Computed values for crystals of space group R32: mean nearest-neighbour distance, density of states near the Fermi level and formation energy

Below, the mean nearest-neighbour distance, density of states near the Fermi level and formation energy of 8 crystals of space group R32 are shown. These values were obtained from PBEsol calculations in GPAW.

| crystal | mean nearest-neighbour distance (Å) | DOS within 0.2 eV of the Fermi level (states/eV per atom) | formation energy (eV/atom) |
|---|---|---|---|
| Al2SnPbO6 | 1.98 | 0.083 | -2.0431 |
| Cd5Sn | 3.04 | 0.402 | 0.0597 |
| TaW2N3 | 2.19 | 0.440 | -0.6426 |
| Cu2Pt | 2.62 | 0.510 | -0.0817 |
| Pb5P | 3.35 | 0.524 | 0.1628 |
| Ta3Nb3Si2 | 2.61 | 1.136 | -0.3645 |
| Ta3Nb3Ge2 | 2.63 | 1.213 | -0.2706 |
| PtRh2 | 2.71 | 1.974 | 0.0612 |

Crystals with a larger mean nearest-neighbour distance mostly have a higher formation energy as well. This is a tendency, not a strict rule. Cd5Sn is an exception. Its mean nearest-neighbour distance is larger than that of PtRh2 (3.04 Å against 2.71 Å). Yet its formation energy, 0.0597 eV/atom, is lower than that of PtRh2, 0.0612 eV/atom. The mean nearest-neighbour distance ranges from 1.98 Å for Al2SnPbO6 to 3.35 Å for Pb5P.